**A table of work function, mean nearest-neighbour distance and density of states near the Fermi level for single layers**

The table lists the work function, mean nearest-neighbour distance and density of states near the Fermi level of 11 single layers. All values were calculated with PBE+D3(BJ) in VASP.

| crystal | work function (eV) | mean nearest-neighbour distance (Å) | DOS within 0.2 eV of the Fermi level (states/eV per atom) |
|---|---|---|---|
| SbP2 | 4.0 | 2.3879 | 0.31 |
| YCI | 4.4 | 2.2473 | 0.28 |
| HfTe2 | 4.7 | 2.8791 | 0.29 |
| Ge | 4.7 | 2.3583 | 0.17 |
| SiTe2 | 4.7 | 2.7081 | 0.44 |
| NbFeTe3 | 4.7 | 2.6639 | 0.39 |
| Ti2PTe2 | 4.9 | 2.5772 | 0.51 |
| NiPSeS2 | 5.0 | 2.1569 | 0.35 |
| TiMoSe4 | 5.6 | 2.5344 | 0.55 |
| LiTa2S4 | 5.8 | 2.4710 | 0.36 |
| Bi3N4 | 6.3 | 2.3149 | 0.63 |

The density of states near the Fermi level is highest for Bi3N4, at 0.63 states/eV per atom, and lowest for Ge, at 0.17 states/eV per atom. Crystals with a larger work function tend to have a higher density of states near the Fermi level. An exception is Ge. Its work function of 4.7 eV is larger than the 4.0 eV of SbP2. Its density of states near the Fermi level of 0.17 states/eV per atom is lower than the 0.31 states/eV per atom of SbP2.